## Crystals that contain manganese: maximum atomic spin moment and mean nearest-neighbour distance

This page collects 19 crystals that contain manganese together with their maximum atomic spin moment and mean nearest-neighbour distance, which we calculated with r2SCAN using VASP.

```json
[
  {"crystal": "KMnBi", "structure": "P4/nmm", "max. spin moment of an atom (μB)": 4.27, "mean nearest-neighbour distance (Å)": 3.1200},
  {"crystal": "SrMnSn", "structure": "P4/nmm", "max. spin moment of an atom (μB)": 4.14, "mean nearest-neighbour distance (Å)": 3.0390},
  {"crystal": "MnPt", "structure": "CsCl type", "max. spin moment of an atom (μB)": 4.11, "mean nearest-neighbour distance (Å)": 2.6959},
  {"crystal": "MnGaPt2", "structure": "Heusler", "max. spin moment of an atom (μB)": 4.02, "mean nearest-neighbour distance (Å)": 2.6789},
  {"crystal": "Mn2CoGe", "structure": "F-43m", "max. spin moment of an atom (μB)": 3.79, "mean nearest-neighbour distance (Å)": 2.5779},
  {"crystal": "MnNi6Sn", "structure": "Fm-3m", "max. spin moment of an atom (μB)": 3.75, "mean nearest-neighbour distance (Å)": 2.5676},
  {"crystal": "MnAlNi2", "structure": "Heusler", "max. spin moment of an atom (μB)": 3.71, "mean nearest-neighbour distance (Å)": 2.4960},
  {"crystal": "LuMn2Si2", "structure": "I4/mmm", "max. spin moment of an atom (μB)": 2.42, "mean nearest-neighbour distance (Å)": 2.4889},
  {"crystal": "Mn4Fe8Co3Ni", "structure": "I4mm", "max. spin moment of an atom (μB)": 3.40, "mean nearest-neighbour distance (Å)": 2.4624},
  {"crystal": "MnCo", "structure": "CsCl type", "max. spin moment of an atom (μB)": 3.08, "mean nearest-neighbour distance (Å)": 2.4618},
  {"crystal": "MnS", "structure": "wurtzite", "max. spin moment of an atom (μB)": 4.48, "mean nearest-neighbour distance (Å)": 2.4441},
  {"crystal": "Mn3Fe3Sb2P", "structure": "P-6", "max. spin moment of an atom (μB)": 3.45, "mean nearest-neighbour distance (Å)": 2.3872},
  {"crystal": "Mn3Fe3SbP2", "structure": "P-6", "max. spin moment of an atom (μB)": 3.24, "mean nearest-neighbour distance (Å)": 2.3564},
  {"crystal": "CaMnO2", "structure": "Pmmm", "max. spin moment of an atom (μB)": 4.54, "mean nearest-neighbour distance (Å)": 2.2645},
  {"crystal": "MgMnO2", "structure": "C2/m", "max. spin moment of an atom (μB)": 4.48, "mean nearest-neighbour distance (Å)": 2.1267},
  {"crystal": "CaMnO3", "structure": "cubic perovskite", "max. spin moment of an atom (μB)": 2.65, "mean nearest-neighbour distance (Å)": 2.0181},
  {"crystal": "LiVMnF6", "structure": "P4_2nm", "max. spin moment of an atom (μB)": 4.58, "mean nearest-neighbour distance (Å)": 1.9700},
  {"crystal": "VMnO3", "structure": "R3c", "max. spin moment of an atom (μB)": 4.15, "mean nearest-neighbour distance (Å)": 1.9339},
  {"crystal": "Mn2FeNiO6", "structure": "R3", "max. spin moment of an atom (μB)": 3.82, "mean nearest-neighbour distance (Å)": 1.9256}
]
```

Knowing the maximum atomic spin moment of a crystal here does not tell you much about its mean nearest-neighbour distance, since the two are not related in any obvious way. Although the maximum atomic spin moment of MnPt (4.11 μB) is almost equal to that of VMnO3 (4.15 μB), the two crystals differ markedly in mean nearest-neighbour distance: 2.6959 Å against 1.9339 Å.